Data set: crystals of space group I4_1/amd that contain silicon and their lattice parameter a, density of states near the Fermi level and density

Below are 6 crystals of space group I4_1/amd that contain silicon. Their lattice parameter a, density of states near the Fermi level and density were computed at the r2SCAN level with VASP 6.6.1.

\begin{tabular}{lrrr}
\hline
crystal & a (Å) & DOS within 0.2 eV of the Fermi level (states/eV per atom) & density (g/cm³) \\
\hline
Si & 4.8143 & 0.337 & 3.066 \\
SrSi2 & 4.4485 & 0.272 & 3.492 \\
LaSi2 & 4.3720 & 0.427 & 4.955 \\
CaSi2 & 4.2646 & 0.248 & 2.600 \\
ThSi2 & 4.1401 & 0.649 & 7.772 \\
Si2C & 3.3110 & 0.141 & 2.884 \\
\hline
\end{tabular}

Look at the column for the density of states near the Fermi level. Its largest entry, 0.649 states/eV per atom, is that of ThSi2. Its smallest entry, 0.141 states/eV per atom, is that of Si2C. The density and the density of states near the Fermi level go roughly hand in hand here. A higher density generally comes with a higher density of states near the Fermi level. An exception to the trend: SrSi2 has a higher density than Si (3.492 g/cm³ against 3.066 g/cm³), but a lower density of states near the Fermi level (0.272 states/eV per atom against 0.337 states/eV per atom).